# Calculated densities of crystals that contain carbon

For 10 crystals that contain carbon, the densities were calculated with PBE in VASP and are given below. The mean atomic mass is not a result of the calculations. It follows from the formula.

| crystal | density (g/cm³) | mean atomic mass (u) |
|---|---|---|
| MgB2C2 (P-3m1) | 3.11 | 14 |
| TiCdSeC (Pmm2) | 5.17 | 63 |
| Ti5CN4 (R-3m) | 5.26 | 31 |
| Zr3CN2 (Immm) | 6.97 | 52 |
| ScZnAuC2 (P-4m2) | 7.21 | 66 |
| GePb3C2 (P3m1) | 8.41 | 120 |
| HfNb2C3 (Immm) | 9.52 | 67 |
| TaVC2 (P2/m) | 10.38 | 64 |
| Hf8C5 (R-3m) | 12.41 | 114 |
| LuYIr6B2C2 (P-6m2) | 15.22 | 122 |

The mean atomic mass follows the density in most cases: a higher density, a higher mean atomic mass. TaVC2 and GePb3C2 do not follow this: TaVC2 has the higher density (10.38 g/cm³ against 8.41 g/cm³), but its mean atomic mass is lower (64 u against 120 u). Despite heavier atoms, GePb3C2 is less dense than TaVC2. The volume per atom accounts for this: 23.640 Å³ for GePb3C2, 10.230 Å³ for TaVC2. Compared with measurement, PBE typically overestimates volumes slightly and underestimates densities slightly.